Band gap on the k-point mesh and lattice parameter a in crystals of space group Imma

This table covers 11 crystals of space group Imma. Its columns hold the band gap on the k-point mesh and lattice parameter a, which we obtain from PBE+U calculations in VASP 6.6.1. A gap below 0.1 eV counts as zero.

```json
[
  {"crystal": "K2FeNiF7", "gap on the k-point mesh (eV)": 3.63, "a (Å)": 7.61},
  {"crystal": "Na2AlFeF7", "gap on the k-point mesh (eV)": 3.56, "a (Å)": 7.16},
  {"crystal": "CsVCdF6", "gap on the k-point mesh (eV)": 2.62, "a (Å)": 7.81},
  {"crystal": "Ni3AgF7", "gap on the k-point mesh (eV)": 2.54, "a (Å)": 6.96},
  {"crystal": "KVFeF6", "gap on the k-point mesh (eV)": 2.26, "a (Å)": 7.24},
  {"crystal": "K2MnFeF7", "gap on the k-point mesh (eV)": 2.08, "a (Å)": 7.77},
  {"crystal": "CsCrPdF6", "gap on the k-point mesh (eV)": 0.54, "a (Å)": 7.62},
  {"crystal": "KCoPdF5", "gap on the k-point mesh (eV)": 0.36, "a (Å)": 6.23},
  {"crystal": "TiNiAgO4", "gap on the k-point mesh (eV)": 0.00, "a (Å)": 6.10},
  {"crystal": "NiAgSnO4", "gap on the k-point mesh (eV)": 0.00, "a (Å)": 6.22},
  {"crystal": "NaMnNiO4", "gap on the k-point mesh (eV)": 0.00, "a (Å)": 5.89}
]
```

- The band gap on the k-point mesh and the lattice parameter a mostly go up together in this table.
- Compare Na2AlFeF7 and K2MnFeF7. The band gap on the k-point mesh of Na2AlFeF7 is larger, 3.56 eV against 2.08 eV, but its lattice parameter a is smaller: 7.16 Å against 7.77 Å.
- The mean lattice parameter a comes to 6.07 Å for the 3 crystals that contain oxygen, against 7.30 Å for the rest.
- We find the largest lattice parameter a for CsVCdF6, at 7.81 Å, and the smallest lattice parameter a for NaMnNiO4, at 5.89 Å.